All values in this table were calculated with PET-OMAD-S, using UPET. It covers the elastic constant C33 and density of 7 crystals of space group P6_3mc.

\begin{tabular}{lrr}
\hline
crystal & C33 (GPa) & density (g/cm³) \\
\hline
CsSnP & 55.5 & 4.8 \\
MgZnCdTe3 & 72.4 & 5.1 \\
Li6ZnS4 & 77.3 & 2.3 \\
VGaC2 & 194.8 & 5.1 \\
NbGaC2 & 248.2 & 5.8 \\
TaGaC2 & 252.3 & 8.5 \\
TiAlWC & 308.5 & 8.5 \\
\hline
\end{tabular}

A higher elastic constant C33 mostly went together with a higher density. The trend did not hold for Li6ZnS4 compared with CsSnP. Although Li6ZnS4 had the higher elastic constant C33 (77.3 GPa versus 55.5 GPa), its density (2.3 g/cm³) was lower than that of CsSnP (4.8 g/cm³).

The upper end of the elastic constant C33 range was 308.5 GPa, for TiAlWC. The lower end was 55.5 GPa, for CsSnP. NbGaC2 (248.2 GPa) and TaGaC2 (252.3 GPa) were nearly equal in elastic constant C33. The density, however, was 5.8 g/cm³ for NbGaC2 and 8.5 g/cm³ for TaGaC2.